Minimum direct gap and electron affinity of sheets that contain tellurium

The table below lists the minimum direct gap and electron affinity of 10 sheets that contain tellurium, all calculated with r2SCAN+D4 in VASP. Before these calculations, the structures were relaxed with PBE+D3(BJ).

```
crystal               form  minimum direct gap (eV)  electron affinity (eV)
Ga5InTe6          2 layers                      1.5                    3.64
BiSb3Te4Se2   single layer                      1.2                    4.18
Bi3SbTe6      single layer                      1.3                    4.22
In3TeSeS          2 layers                      1.5                    4.32
Bi2Te3            2 layers                      0.8                    4.34
Bi2Sb4Te6Se3      2 layers                      0.6                    4.35
BiSbTe2Se         2 layers                      0.6                    4.40
Bi4Te5Se          2 layers                      0.7                    4.46
Bi2TeSe2          3 layers                      0.9                    4.74
InBiTeSe2     single layer                      0.7                    4.82
```

In this set, the electron affinity was largest for InBiTeSe2, with 4.82 eV, and smallest for Ga5InTe6, with 3.64 eV. Across the table, the minimum direct gap was generally smaller for crystals whose electron affinity was larger. The tendency did not hold for Bi2TeSe2 and Bi2Sb4Te6Se3. Although the electron affinity of Bi2TeSe2 was larger (4.74 eV, compared with 4.35 eV), its minimum direct gap came out larger (0.9 eV, compared with 0.6 eV). Likewise, BiSb3Te4Se2 had a minimum direct gap of 1.2 eV while In3TeSeS had one of 1.5 eV, which was larger, even though In3TeSeS had the larger electron affinity (4.32 eV against 4.18 eV).